### Ionisation energy and electron affinity across films with (11-20) faces

Tabulated are calculated ionisation energy and electron affinity (PBEsol, the unnamed code) for 11 films with (11-20) faces.

| crystal | crystal structure | film | ionisation energy (eV) | electron affinity (eV) |
|---|---|---|---|---|
| K2PtC2(11-20) | P-3m1 | 10.2 Å | 2.3 | 1.733 |
| YScInN3(11-20) | P3m1 | 6.6 Å | 3.8 | 2.925 |
| ZnSnTeSe(11-20) | R3m | 10.2 Å | 4.8 | 3.806 |
| TaPC2(11-20) | R3m | 6.1 Å | 4.0 | 3.875 |
| In5Sb2P3(11-20) | R3m | 8.7 Å | 4.9 | 3.917 |
| HgZnTe2(11-20) | R3m | 6.7 Å | 5.1 | 3.981 |
| GaIn2P3(11-20) | P3m1 | 8.1 Å | 5.3 | 4.032 |
| GaAlP2(11-20) | R3m | 7.7 Å | 5.6 | 4.372 |
| GaBSb2(11-20) | R3m | 8.0 Å | 4.7 | 4.385 |
| InBP2(11-20) | R3m | 9.1 Å | 4.8 | 4.535 |
| Cs2TiBr3Cl3(11-20) | R3m | 14.8 Å | 6.5 | 4.771 |

Cs2TiBr3Cl3(11-20) has the highest ionisation energy (6.5 eV), K2PtC2(11-20) the lowest (2.3 eV). A larger electron affinity tends to go with a higher ionisation energy. The trend does not hold for GaBSb2(11-20) and In5Sb2P3(11-20): with a larger electron affinity (4.385 eV against 3.917 eV), GaBSb2(11-20) has a lower ionisation energy (4.7 eV against 4.9 eV).